**Calculated shear modulus and mean nearest-neighbour distance of crystals of the Cu3Au type**

For 11 crystals of the Cu3Au type, we calculated the shear modulus and mean nearest-neighbour distance with CHGNet 0.3.0, using the chgnet package, and gathered the results in the table. Unlike the other properties, the mean atomic mass needs no calculation beyond simple arithmetic, since it comes straight from the formula.

```
crystal  shear modulus (GPa)  mean atomic mass (u)  mean nearest-neighbour distance (Å)
MnPt3                   21.8                160.04                                2.783
Fe3Ge                   20.5                 60.04                                2.546
LaPb3                   10.9                190.13                                3.522
Fe3Sn                   30.0                 71.56                                2.701
Ru3Mo                   34.9                 99.79                                2.729
MgPd3                   23.7                 85.89                                2.810
Fe3Si                   33.4                 48.91                                2.490
LaPd3                   16.7                114.54                                2.992
Mg3Sc                   10.0                 29.47                                3.196
FeNi3                   39.9                 57.98                                2.491
Au3Pt                   10.8                196.50                                2.911
```

No crystal in the table exceeds the shear modulus of FeNi3, at 39.9 GPa, and none falls below that of Mg3Sc, at 10.0 GPa. Here mean nearest-neighbour distance and shear modulus pull in opposite directions. Where the mean nearest-neighbour distance is larger, the shear modulus is usually lower. Ru3Mo and Fe3Ge go against this trend. Ru3Mo has the larger mean nearest-neighbour distance (2.729 Å against 2.546 Å), yet its shear modulus is higher, at 34.9 GPa against 20.5 GPa. Averaged over the 4 crystals that contain iron, the shear modulus is 30.9 GPa. Averaged over all the others, it is 18.4 GPa.